Calculated values of density of states near the Fermi level and Fermi velocity for crystals of two elements

The table reports density of states near the Fermi level and Fermi velocity for 12 crystals of two elements. These values were not measured but calculated, with revPBE in SIESTA. The crystal structures had previously been relaxed with PBE. No calculation is required for the mean atomic mass, which is determined by the formula.

```
crystal   structure  DOS within 0.2 eV of the Fermi level (states/eV per atom)  mean Fermi velocity (×10⁵ m/s)  mean atomic mass (u)
HfN       rock salt                                                       0.30                            11.0                  96.2
LiZn          Fd-3m                                                       0.31                            10.1                  36.2
WN          WC type                                                       0.53                             6.9                  98.9
FeCo      CsCl type                                                       0.61                             4.3                  57.4
ZrNi           Cmcm                                                       0.70                             3.0                  75.0
FeNi3    Cu3Au type                                                       0.71                             3.4                  58.0
CoAg           R-3m                                                       0.97                             3.5                  83.4
FeCo           Cmme                                                       0.98                             2.8                  57.4
FeCo3    Cu3Au type                                                       1.01                             3.5                  58.2
AlNi3    Cu3Au type                                                       1.03                             2.2                  50.8
Ti3Sn    Cu3Au type                                                       1.41                             1.8                  65.6
ZrCu      CsCl type                                                       1.42                             2.9                  77.4
```

The highest density of states near the Fermi level in the table is found for ZrCu (1.42 states/eV per atom), and the lowest density of states near the Fermi level for HfN (0.30 states/eV per atom). Crystals with a higher Fermi velocity tend to have a lower density of states near the Fermi level. The tendency does not hold for FeCo3 and ZrNi. With a Fermi velocity of 3.5 ×10⁵ m/s, FeCo3 exceeds ZrNi (3.0 ×10⁵ m/s), but its density of states near the Fermi level, 1.01 states/eV per atom, is higher than that of ZrNi, 0.70 states/eV per atom.